The table below gives the gap between filled and empty levels and maximum atomic spin moment of 13 point defects in crystals that contain titanium, as calculated with r2SCAN in the unnamed plane-wave code.

| crystal | crystal structure | defect | gap between filled and empty levels (eV) | max. spin moment of an atom (μB) |
|---|---|---|---|---|
| TiSiC2 | R3m | As-doped, cell of 48 atoms | 0.000 | 0.10 |
| Ti2ZnCdO6 | R3 | Zn vacancy, cell of 39 atoms | 0.000 | 0.14 |
| PbTiO3 | P4mm | As-doped, cell of 40 atoms | 0.723 | 0.16 |
| TiO2 | I4_1/amd | 12.5% H | 0.000 | 0.24 |
| ThTi2O6 | C2/c | 25% In | 0.556 | 0.45 |
| Zr3TiO8 | P-43m | 3.12% N | 0.000 | 0.49 |
| SrTiO3 | cubic perovskite | Ir-doped, cell of 40 atoms | 0.000 | 0.52 |
| HfTiO4 | P2_1/m | N-doped, cell of 24 atoms | 1.294 | 0.62 |
| SrLiTiH6 | F-43m | Cd-doped, cell of 36 atoms | 0.000 | 0.69 |
| MgTi2O5 | Cmcm | V-doped, cell of 48 atoms | 1.205 | 0.77 |
| CaTiO3 | Pnma | V-doped, cell of 40 atoms | 0.540 | 0.80 |
| Sr2TiO4 | Immm | Ti vacancy, −0.75% biaxial strain in the (100) plane, cell of 34 atoms | 0.000 | 0.80 |
| TiNiO3 | R-3 | N-doped, cell of 40 atoms | 0.438 | 1.65 |

The values of maximum atomic spin moment lie between 0.10 μB, found for As-doped TiSiC2, and 1.65 μB, found for N-doped TiNiO3. The values of the gap between filled and empty levels and those of the maximum atomic spin moment vary independently of one another, as far as this table shows.